### Crystals of space group R-3c: minimum direct gaps

I calculated the minimum direct gaps of 6 crystals of space group R-3c with PW91, using FLEUR, and collected the results in the table below. The geometries were relaxed with PBEsol in a separate step before I ran these calculations. The column with the mean atomic mass comes from the formulas, not from the calculations.

| crystal | mean atomic mass (u) | minimum direct gap (eV) |
|---|---|---|
| Al2O3 | 20.4 | 6.166 |
| YAlO3 | 32.8 | 5.176 |
| LaAlO3 | 42.8 | 4.090 |
| LiNbO3 | 29.6 | 2.702 |
| TiHgO3 | 59.3 | 1.472 |
| In2O3 | 55.5 | 1.277 |

I see a tendency for crystals with a higher mean atomic mass to have a smaller minimum direct gap, with some exceptions. Compare YAlO3 with LiNbO3. With 32.8 u against 29.6 u, YAlO3 has a higher mean atomic mass, yet its minimum direct gap of 5.176 eV is larger than the 2.702 eV of LiNbO3. The minimum direct gap is largest for Al2O3, at 6.166 eV, and smallest for In2O3, at 1.277 eV. I split the table into the 3 crystals that contain aluminium and the others. The mean minimum direct gap is 5.144 eV for the first group and 1.817 eV for the second.